The table below lists the surface energy, band gap, ionisation energy and electron affinity of 11 films that contain selenium, all calculated with PBEsol in PySCF 2.15.1.

```
crystal,crystal structure,film,surface energy (J/m²),band gap (eV),ionisation energy (eV),electron affinity (eV)
SnSeS(110),I4_1md,7.9 Å,0.4,0.655,5.92,5.27
CdHgSeS(11-20),R3m,8.5 Å,0.3,1.059,5.64,4.58
Ag2Se(100),Cmcm,6.9 Å,0.4,1.121,5.21,4.09
ZnSe(10-10),wurtzite,13.8 Å,0.3,1.599,5.54,3.94
Cd5Te4Se(11-20),R3m,9.1 Å,0.2,1.438,5.29,3.85
Sn5Te4Se(11-20),R-3m,4.4 Å,0.3,0.834,4.63,3.80
Ge2SnSe3(010),Cm,4.0 Å,0.3,1.032,4.82,3.79
SnPb5Se6(010),C2/m,12.9 Å,0.4,0.517,4.28,3.77
Pb2TeSe(11-20),R-3m,8.9 Å,0.4,0.817,4.54,3.73
Eu2TeSe(110),P4/mmm,6.2 Å,0.3,0.179,3.71,3.53
YHSe(11-20),P-6m2,5.7 Å,1.3,1.127,4.39,3.26
```

SnSeS(110) stands out with the highest ionisation energy in the table (5.92 eV), while the lowest ionisation energy belongs to Eu2TeSe(110) (3.71 eV). As a rule, though not without exceptions, the crystals whose ionisation energy is higher also have a larger electron affinity. ZnSe(10-10) and Ag2Se(100) are an example that does not fit. Although the ionisation energy of ZnSe(10-10) is higher (5.54 eV, versus 5.21 eV for Ag2Se(100)), its electron affinity is smaller (3.94 eV, versus 4.09 eV).